### Change in volume per atom, density of states near the Fermi level and distance to the site's neighbours across point defects in crystals that contain molybdenum

The table lists change in volume per atom, density of states near the Fermi level and distance to the site's neighbours for 13 point defects in crystals that contain molybdenum, calculated with PBE+D3(BJ) in the unnamed code.

| crystal | crystal structure | defect | change in volume (%) | DOS within 0.4 eV of the Fermi level (states/eV per atom) | mean distance to neighbours (Å) |
|---|---|---|---|---|---|
| NbMo3Se8 | P-6m2 | Ta-doped, cell of 48 atoms | 0.0 | 0.216 | 2.57 |
| ReWMo2Se8 | Imm2 | 6.25% P | -2.1 | 0.217 | 2.43 |
| NbMoS4 | P-6m2 | In-doped, cell of 24 atoms | 2.2 | 0.281 | 2.58 |
| W3MoTe8 | Pm | Sb-doped, cell of 24 atoms | -1.1 | 0.306 | 2.80 |
| TiPdMoS6 | Cm | Sb-doped, cell of 27 atoms | 1.6 | 0.310 | 2.83 |
| NbWMo2S8 | P-6m2 | In-doped, cell of 48 atoms | 1.7 | 0.329 | 2.55 |
| WMoTe4 | P2_1/m | Cl-doped, cell of 24 atoms | 0.1 | 0.345 | 2.47 |
| WMoTe2Se2 | Pm | 25% Sb | -1.1 | 0.360 | 2.78 |
| Nb2WMoS8 | Pmm2 | Sb-doped, cell of 48 atoms | 1.1 | 0.380 | 2.57 |
| W2Mo2Te5Se3 | Pm | 20% Sb | -1.6 | 0.390 | 2.75 |
| Ta2WMoS8 | Cm | P-doped, cell of 24 atoms | -0.6 | 0.468 | 2.45 |
| TiTaMo2S8 | Pmm2 | Cl-doped, cell of 48 atoms | 0.5 | 0.473 | 2.49 |
| NbMoSe2S2 | P-6m2 | 25% Bi | 4.1 | 0.518 | 2.99 |

There is no evident relation between the change in volume per atom and the density of states near the Fermi level among the crystals listed. The mean density of states near the Fermi level is 0.394 states/eV per atom for the 7 crystals that contain sulfur and 0.306 states/eV per atom for the remainder.